**Data set on point defects in crystals that contain oxygen, with maximum atomic spin moment and change in volume per atom**

Listed are 10 point defects in crystals that contain oxygen with their maximum atomic spin moment and change in volume per atom, as calculated in Quantum ESPRESSO 7.5 with PBE.

| crystal | crystal structure | defect | max. spin moment of an atom (μB) | change in volume (%) |
|---|---|---|---|---|
| HfSi2SnO8 | I-4m2 | 12.5% B | 0.2 | −0.9 |
| SiO2 | P4_12_12 | 12.5% Sb | 0.2 | 5.8 |
| GaCuO2 | P6_3/mmc | 25% Zn | 0.2 | 0.9 |
| GaBO3 | R-3c | 16.7% N | 0.4 | 2.4 |
| GaIn3O6 | R3 | 8.33% P | 0.4 | 9.6 |
| ZrO2 | Ccce | 25% N, −3.6% biaxial strain in the (110) plane | 0.5 | 2.6 |
| Zr3HfO8 | Amm2 | 12.5% N | 0.5 | 1.1 |
| LiAlO2 | P4_12_12 | 6.25% N | 0.6 | 1.2 |
| SiGe2PbO8 | C2 | 12.5% N | 0.7 | 1.6 |
| FeBO3 | R-3c | Zn-doped, cell of 40 atoms | 3.7 | 0.1 |

No clear relation between change in volume per atom and maximum atomic spin moment was found in this table. Of the crystals listed, 3 contain gallium. Their mean change in volume per atom was 4.3 %, that of the others 1.6 %.